A look at elastic constant C13, elastic constant C12 and mean nearest-neighbour distance in crystals of space group R3

What follows are the calculated elastic constant C13, elastic constant C12 and mean nearest-neighbour distance of 11 crystals of space group R3. The method was PET-OMAD-S, and the program was UPET.

| crystal | C13 (GPa) | C12 (GPa) | mean nearest-neighbour distance (Å) |
|---|---|---|---|
| Co3IrSi4 | 163 | 165.96 | 2.33 |
| Ta3MoS6 | 117 | 93.34 | 2.42 |
| Ru4Si3Ge | 114 | 134.39 | 2.39 |
| Li2HfMoO6 | 70 | 50.82 | 1.94 |
| Li2TiWO6 | 69 | 56.76 | 1.88 |
| Li7TaO6 | 62 | 52.95 | 1.92 |
| CuAuSn2 | 62 | 75.64 | 2.64 |
| Li7NbO6 | 62 | 54.79 | 1.92 |
| Si13Sn | 45 | 52.82 | 2.36 |
| Hg2Ge2N3Cl3 | 40 | 132.42 | 2.13 |
| Zn2Ge2N3Cl3 | 30 | 93.85 | 2.06 |

The elastic constant C13 spans a range from 30 GPa for Zn2Ge2N3Cl3 to 163 GPa for Co3IrSi4. Sorting the crystals by elastic constant C13 does not sort them by elastic constant C12 in any recognisable way. On average, the elastic constant C13 is 107 GPa for the 3 crystals that contain silicon. For the rest, it is 64 GPa.